The density of states near the Fermi level, surface energy and mean nearest-neighbour distance in this table were calculated for 6 films that contain silicon with PBE. The calculations were run in the unnamed plane-wave code.

| crystal | crystal structure | film | DOS within 0.2 eV of the Fermi level (states/eV per atom) | surface energy (J/m²) | mean nearest-neighbour distance (Å) |
|---|---|---|---|---|---|
| YNbBe2Si2(11-20) | P-3m1 | 7.5 Å | 0.53 | 1.7 | 2.37 |
| TiPtSi2(010) | Pmc2_1 | 4.7 Å | 0.79 | 1.2 | 2.47 |
| LaNiSi(100) | I4_1md | 4.2 Å | 0.94 | 1.2 | 2.48 |
| WMoSi4(100) | Cmmm | 9.1 Å | 0.48 | 2.2 | 2.54 |
| Ti2Si3Ge(100) | C2 | 8.5 Å | 0.50 | 1.7 | 2.56 |
| ZnSiSb2(11-20) | R3m | 6.4 Å | 0.56 | 0.3 | 2.58 |

LaNiSi(100) shows the highest density of states near the Fermi level in the table (0.94 states/eV per atom), while the lowest belongs to WMoSi4(100) (0.48 states/eV per atom). Crystals with a higher density of states near the Fermi level mostly have a lower surface energy. LaNiSi(100) goes against this trend. Its density of states near the Fermi level is higher than that of ZnSiSb2(11-20), 0.94 states/eV per atom against 0.56 states/eV per atom. Yet its surface energy is higher, 1.2 J/m² against 0.3 J/m².